The following elastic constant C13, mean nearest-neighbour distance, Young's modulus and elastic constant C33 of 13 crystals that contain zinc come from calculations I ran in UPET with PET-OMAD-S.

\begin{tabular}{lrrrrr}
\hline
crystal & structure & C13 (GPa) & mean nearest-neighbour distance (Å) & Young's modulus (GPa) & C33 (GPa) \\
\hline
MgZnTe2 & P3m1 & 26 & 2.673 & 41.1 & 77.3 \\
ZnInAsTe & R3m & 28 & 2.534 & 60.9 & 94.3 \\
Zn2CdHgTe4 & R3m & 30 & 2.694 & 43.9 & 78.1 \\
Zn2Hg3Te3Se2 & R3m & 33 & 2.622 & 41.4 & 84.3 \\
MgZn2Se3 & P3m1 & 35 & 2.457 & 57.6 & 99.9 \\
Mg3Zn3Se5S & P3m1 & 35 & 2.458 & 48.3 & 99.6 \\
ScZnInC2 & P-4m2 & 37 & 2.244 & 124.7 & 202.2 \\
ZnBe2Cd3Se5S & P3m1 & 40 & 2.387 & 60.3 & 135.2 \\
ZnCd3S4 & P-4m2 & 56 & 2.454 & 54.2 & 81.2 \\
Zn2AlCuS4 & I-42m & 68 & 2.281 & 89.1 & 108.6 \\
SrZnPdSi2 & I-4m2 & 68 & 2.606 & 129.3 & 154.8 \\
ZnAl4Pt & I422 & 82 & 2.605 & 87.3 & 185.4 \\
Zn2GeSnO6 & R3 & 126 & 1.941 & 224.2 & 271.6 \\
\hline
\end{tabular}

At the top end of mean nearest-neighbour distance is Zn2CdHgTe4 with 2.694 Å. At the bottom end is Zn2GeSnO6 with 1.941 Å. On the whole, the elastic constant C33 falls as the mean nearest-neighbour distance rises, though not for every pair.

SrZnPdSi2 goes against this. Its mean nearest-neighbour distance is larger than that of ZnCd3S4 (2.606 Å against 2.454 Å), yet its elastic constant C33 is higher (154.8 GPa against 81.2 GPa). Although the mean nearest-neighbour distance of Zn2Hg3Te3Se2 (2.622 Å) is close to that of ZnAl4Pt (2.605 Å), their values of elastic constant C33, 84.3 GPa and 185.4 GPa, are well separated.